### Crystals that contain boron and their calculated transverse speed of sound, estimated Vickers hardness and elastic constant C12

The transverse speed of sound, estimated Vickers hardness and elastic constant C12 of 17 crystals that contain boron are listed in the table below. All values were calculated at the GFN1-xTB level with tblite.

```
crystal	transverse speed of sound (km/s)	estimated Vickers hardness (GPa)	C12 (GPa)
Ga3BAs4 (P-43m)	2.5	5	52
Al5B2As5P2 (R3m)	2.5	4	66
Al2Ga2BP5 (R3m)	3.6	6	62
InB3N4 (P-43m)	4.9	19	183
B5SbAs2P2 (I-4m2)	4.9	18	38
B5SbAs2P2 (R3m)	4.9	18	70
B4SbAsP2 (R3m)	5.0	17	69
AlB3P4 (P-43m)	5.4	12	82
B4AsP3 (R3m)	6.1	20	73
B5P3N2 (R3m)	7.0	23	134
GaB4N5 (R3m)	7.1	33	135
B2PN (R3m)	7.4	26	84
B2PN (P3m1)	7.5	26	85
AlB4N5 (R3m)	7.9	32	135
B2PN (I-42d)	8.0	31	133
B6PN5 (R3)	9.1	41	149
BN (zinc blende)	10.1	54	209
```

- Among the crystals considered, BN has the highest elastic constant C12, at 209 GPa, while the lowest elastic constant C12, 38 GPa, is obtained for B5SbAs2P2 (I-4m2).
- In most cases, the elastic constant C12 is higher where the estimated Vickers hardness is higher.
- Contrary to this tendency, B2PN (I-42d) has a higher estimated Vickers hardness than InB3N4 (31 GPa against 19 GPa), while its elastic constant C12 is lower (133 GPa against 183 GPa).
- The mean elastic constant C12 amounts to 139 GPa for the 9 crystals that contain nitrogen and to 64 GPa for the others.